Computed minimum direct gaps for crystals that contain tellurium

Here are the minimum direct gaps I calculated for 8 crystals that contain tellurium, using PBE+D3 as implemented in VASP. The crystal structures themselves had been relaxed beforehand with r2SCAN+D3(BJ). The mean atomic mass in the table is not a result of the calculations but follows directly from the formula.

| crystal | structure | mean atomic mass (u) | minimum direct gap (eV) |
|---|---|---|---|
| GaTeCl | Pnnm | 77.59 | 2.2 |
| Ga2TeSe | P6_3mc | 86.50 | 0.5 |
| Ga2TeSe | P3m1 | 86.50 | 0.4 |
| InTe | P6_3/mmc | 121.21 | 0.4 |
| BiSbTe2Se | Cm | 132.98 | 0.3 |
| GaInTeSe | P6_3mc | 97.78 | 0.2 |
| BiSbTe2Se | P2_1/m | 132.98 | 0.2 |
| BiSbTe2Se | C2/m | 132.98 | 0.2 |

The mean atomic mass tends to move opposite to the minimum direct gap, in the sense that crystals whose minimum direct gap is larger mostly have a lower mean atomic mass. An example that does not follow the pattern is BiSbTe2Se (Cm), whose minimum direct gap of 0.3 eV exceeds the 0.2 eV of GaInTeSe, while the mean atomic mass of BiSbTe2Se (Cm) (132.98 u) is higher than that of GaInTeSe (97.78 u).